The density and effective hole mass of crystals of space group Pmmm

None of the numbers in this table were measured. They are the density and effective hole mass of 6 crystals of space group Pmmm, computed with PBEsol in GPAW 26.7.0.

```
crystal	density (g/cm³)	hole mass (mₑ)
HfSiGeSnO8	6.81	1.9
HfSi2SnO8	6.59	1.5
ZrHfTi6O16	5.15	2.3
RbPbI2Br	4.83	0.4
Rb2SnPbIBr5	4.20	0.1
Rb2CaSnIBr5	3.70	0.1
```

No crystal here exceeds HfSiGeSnO8 in density, which reaches 6.81 g/cm³, and none falls below Rb2CaSnIBr5, at 3.70 g/cm³. The effective hole mass and the density are broadly linked, in that crystals with a larger effective hole mass mostly show a higher density. One exception is ZrHfTi6O16. Its effective hole mass of 2.3 mₑ is larger than the 1.9 mₑ of HfSiGeSnO8, but its density, at 5.15 g/cm³, is lower than that of HfSiGeSnO8, at 6.81 g/cm³. Of the crystals in the table, 3 contain oxygen. Their mean density is 6.18 g/cm³, against 4.24 g/cm³ for the others.